Maximum atomic spin moment and density of states near the Fermi level of single layers that contain selenium, calculated values

For 8 single layers that contain selenium, the maximum atomic spin moment and density of states near the Fermi level listed here were obtained from calculations with PW91, carried out in FLEUR. All structures used here were first relaxed with PBE.

| crystal | max. spin moment of an atom (μB) | DOS within 0.2 eV of the Fermi level (states/eV per atom) |
|---|---|---|
| CoCuTeSe | 1.8 | 0.857 |
| CoNiTeSe | 1.2 | 0.941 |
| Hf2VSe6 | 1.2 | 0.530 |
| ZrVSe4 | 1.2 | 0.501 |
| VSn2Se6 | 1.1 | 0.488 |
| VSnSe4 | 1.0 | 0.499 |
| VSe2 | 0.7 | 0.496 |
| ReW2SeS5 | 0.3 | 0.476 |

Taken as a whole, the table shows a larger maximum atomic spin moment for crystals whose density of states near the Fermi level is higher. An exception is found in CoNiTeSe and CoCuTeSe. The density of states near the Fermi level of CoNiTeSe is higher (0.941 states/eV per atom against 0.857 states/eV per atom), but its maximum atomic spin moment, at 1.2 μB, is smaller than that of CoCuTeSe, at 1.8 μB. At the upper end of the range in density of states near the Fermi level stands CoNiTeSe, with 0.941 states/eV per atom. At the lower end stands ReW2SeS5, with 0.476 states/eV per atom. Averaged over the 5 crystals that contain vanadium, the density of states near the Fermi level amounts to 0.503 states/eV per atom. For the others, the average is 0.758 states/eV per atom.